The table below has 8 crystals of space group P-6 in it. The columns are density and lattice parameter c. None of it is measured. It all comes from optB88-vdW runs in CP2K.

| crystal | density (g/cm³) | c (Å) |
|---|---|---|
| Si3Ge3N8 | 4.2 | 3.0194 |
| TiTa2N3 | 11.2 | 2.8819 |
| Ta2VN3 | 11.7 | 2.8476 |
| Ta2NbN3 | 11.9 | 2.9267 |
| Ta2RuN3 | 12.1 | 2.9644 |
| Pt6Si2Ge | 15.6 | 3.6516 |
| GaPt6SiGe | 15.8 | 3.6367 |
| Ga2Pt6Ge | 15.9 | 3.7144 |

Now compare the lattice parameter c with the density. A larger lattice parameter c mostly comes with a higher density. The trend isn't perfect. Compare Si3Ge3N8 with Ta2VN3. Lattice parameter c: 3.0194 Å and 2.8476 Å. Density: 4.2 g/cm³ and 11.7 g/cm³. So Si3Ge3N8 has the larger lattice parameter c, but its density is lower. Which crystal has the highest density? That's Ga2Pt6Ge, at 15.9 g/cm³. The lowest belongs to Si3Ge3N8, at 4.2 g/cm³.